### Computed mean nearest-neighbour distance, band gap, density and formation energy for a set of crystals that contain strontium

Listed below are 10 crystals that contain strontium and their mean nearest-neighbour distance, band gap, density and formation energy, each computed in the unnamed code with r2SCAN+D3(BJ).

```json
[
  {"crystal": "SrO2 (Cmcm)", "mean nearest-neighbour distance (Å)": 1.8285, "band gap (eV)": 3.04, "density (g/cm³)": 3.9, "formation energy (eV/atom)": -2.0816},
  {"crystal": "Sr4In2PN (Amm2)", "mean nearest-neighbour distance (Å)": 2.8283, "band gap (eV)": 0.00, "density (g/cm³)": 4.4, "formation energy (eV/atom)": -0.7258},
  {"crystal": "Sr6GaN5 (P6_3/mcm)", "mean nearest-neighbour distance (Å)": 2.3465, "band gap (eV)": 0.50, "density (g/cm³)": 4.5, "formation energy (eV/atom)": -0.8265},
  {"crystal": "Sr2ZrTiO6 (I4/m)", "mean nearest-neighbour distance (Å)": 2.1004, "band gap (eV)": 3.14, "density (g/cm³)": 5.3, "formation energy (eV/atom)": -3.5631},
  {"crystal": "Sr2Cu3O5 (Cmmm)", "mean nearest-neighbour distance (Å)": 2.0408, "band gap (eV)": 0.00, "density (g/cm³)": 5.7, "formation energy (eV/atom)": -1.6961},
  {"crystal": "Sr2SnO4 (Cmce)", "mean nearest-neighbour distance (Å)": 2.1472, "band gap (eV)": 3.76, "density (g/cm³)": 5.8, "formation energy (eV/atom)": -2.7087},
  {"crystal": "Sr2ScTaO6 (C2/c)", "mean nearest-neighbour distance (Å)": 2.1155, "band gap (eV)": 3.97, "density (g/cm³)": 6.4, "formation energy (eV/atom)": -3.5543},
  {"crystal": "SrAgBiSe3 (P2_1/m)", "mean nearest-neighbour distance (Å)": 2.8492, "band gap (eV)": 1.22, "density (g/cm³)": 6.6, "formation energy (eV/atom)": -0.9910},
  {"crystal": "Sr2HfSnO6 (I4/m)", "mean nearest-neighbour distance (Å)": 2.1616, "band gap (eV)": 5.05, "density (g/cm³)": 7.1, "formation energy (eV/atom)": -3.1343},
  {"crystal": "SrHfO3 (P4/mbm)", "mean nearest-neighbour distance (Å)": 2.1799, "band gap (eV)": 4.32, "density (g/cm³)": 7.7, "formation energy (eV/atom)": -3.6889}
]
```

When the crystals are compared in pairs, the one with the larger band gap usually has the lower formation energy. A counterexample is Sr2HfSnO6, whose band gap (5.05 eV) is larger than that of Sr2ZrTiO6 (3.14 eV) but whose formation energy (-3.1343 eV/atom) is higher than the value for Sr2ZrTiO6 (-3.5631 eV/atom). The 7 crystals that contain oxygen have a mean band gap of 3.33 eV, against 0.57 eV for the rest.